Density and volume per atom of crystals of space group Pmmn

In this example, 7 crystals of space group Pmmn are compared. Their density and volume per atom were calculated with LDA, using VASP. Unlike the other values, the mean atomic mass is not a calculated result. It is taken from the formula.

| crystal | mean atomic mass (u) | density (g/cm³) | volume per atom (Å³) |
|---|---|---|---|
| ZrBrN | 61.71 | 5.0 | 20.45 |
| TiNCl | 32.44 | 3.4 | 15.73 |
| TiClO | 33.11 | 3.6 | 15.22 |
| CrBrO | 49.30 | 5.4 | 15.07 |
| Cu3Ge | 65.82 | 9.2 | 11.85 |
| LaF3 | 48.98 | 6.9 | 11.75 |
| RuB2 | 40.90 | 7.8 | 8.69 |

- The lowest density in this set, 3.4 g/cm³, belongs to TiNCl, and the highest density, 9.2 g/cm³, belongs to Cu3Ge.
- A higher density mostly goes with a smaller volume per atom in this table, but not in every case.
- Not all crystals follow the trend, as ZrBrN and TiNCl show. The density is higher for ZrBrN (5.0 g/cm³ versus 3.4 g/cm³), but the volume per atom of ZrBrN, 20.45 Å³, is larger than that of TiNCl, 15.73 Å³.
- Although ZrBrN has the larger volume per atom, it is the denser of the two. This is explained by the heavier atoms of ZrBrN: the mean atomic mass is 61.71 u, compared with 32.44 u for TiNCl.